Table of work function and density of states near the Fermi level for films that contain silicon

My calculations with PBEsol in GPAW 26.7.0 gave the work function and density of states near the Fermi level of the 17 films that contain silicon shown in the table.

```
crystal,crystal structure,film,work function (eV),DOS within 0.2 eV of the Fermi level (states/eV per atom)
ZrTiSi4(110),C2/m,7.0 Å,3.2,0.47
Zr2PtSi(001),–,"8 Å, Si at the surface",4.0,0.88
NbSi2(0001),P6_222,13.1 Å,4.1,0.65
CaNi2Si2(100),I4/mmm,7.9 Å,4.2,0.55
HfNiSi2(100),Pmn2_1,7.7 Å,4.2,0.38
SiGe4Sn3(100),–,"11 Å, Si at the surface",4.2,0.42
HfMo2Si6(001),C222,13.0 Å,4.3,0.40
ZrSi2(001),Cmcm,7.3 Å,4.3,0.39
CoNiSiGe(010),Pmc2_1,17.5 Å,4.4,0.36
ZnSiSb2(11-20),R3m,10.7 Å,4.5,0.25
WSiGe(010),Pmmn,4.0 Å,4.5,1.09
Hf2SiGe3(100),–,"8 Å, Si at the surface",4.6,0.72
NiSi(001),Pmmn,9.4 Å,4.6,0.47
Co2NiMo2Si4(11-20),P3m1,5.6 Å,4.6,0.65
Co2NiRuSi4(001),–,"9 Å, Ni at the surface",4.7,0.69
ZnSiBiAs(11-20),R3m,6.2 Å,4.8,0.48
Co2NiSi6(10-10),P-3m1,13.0 Å,4.9,0.37
```

As far as this table shows, the density of states near the Fermi level does not follow the work function in any obvious way. I split the table into the 3 crystals that contain zirconium and the rest. The first group has a mean work function of 3.8 eV, the second one of 4.5 eV.